Density of states near the Fermi level, work function and surface energy of films with (101) faces

Using GPAW with PBE, we computed the density of states near the Fermi level, work function and surface energy of 12 films with (101) faces. The table gives the values.

```
crystal        crystal structure    film  DOS within 0.2 eV of the Fermi level (states/eV per atom)  work function (eV)  surface energy (J/m²)
CoPt(101)                 P4/mmm   6.5 Å                                                       1.12                5.14                    1.7
WSi2(101)                 I4/mmm   6.0 Å                                                       0.66                4.99                    2.2
Ni2B(101)                 I4/mcm   6.5 Å                                                       0.68                4.86                    2.3
FeNi(101)                 P4/mmm   6.2 Å                                                       0.92                4.85                    2.1
MoGe2(101)                I4/mmm   6.2 Å                                                       0.78                4.72                    1.6
WGe2(101)                 I4/mmm   9.3 Å                                                       0.42                4.71                    1.4
LaMn2Si2(101)             I4/mmm   3.8 Å                                                       0.82                4.63                    1.7
CrSb2(101)                I4/mcm  10.8 Å                                                       0.76                4.35                    0.6
AlIn(101)                 P4/mmm   7.7 Å                                                       0.42                3.91                    0.4
Hf2Ga(101)                I4/mcm   4.2 Å                                                       1.26                3.90                    1.8
In(101)                   I4/mmm   8.3 Å                                                       0.51                3.89                    0.3
HfWO4(101)                P4/mmm   5.8 Å                                                       0.68                3.82                    0.9
```

At the top of the range for surface energy was Ni2B(101) with 2.3 J/m². At the bottom was In(101) with 0.3 J/m². There was a general trend in the table for the surface energy to be higher when the work function was larger. WGe2(101) and Hf2Ga(101) went against the tendency. The work function was larger for WGe2(101) (4.71 eV) than for Hf2Ga(101) (3.90 eV), while the surface energy of WGe2(101) (1.4 J/m²) was lower than that of Hf2Ga(101) (1.8 J/m²). We saw the same kind of deviation for CoPt(101) and FeNi(101). Here CoPt(101) showed the larger work function (5.14 eV, compared with 4.85 eV for FeNi(101)), but the surface energy computed for CoPt(101), 1.7 J/m², was lower than the 2.1 J/m² computed for FeNi(101). A similar work function did not mean a similar surface energy: AlIn(101) had 3.91 eV and 0.4 J/m², Hf2Ga(101) had 3.90 eV and 1.8 J/m².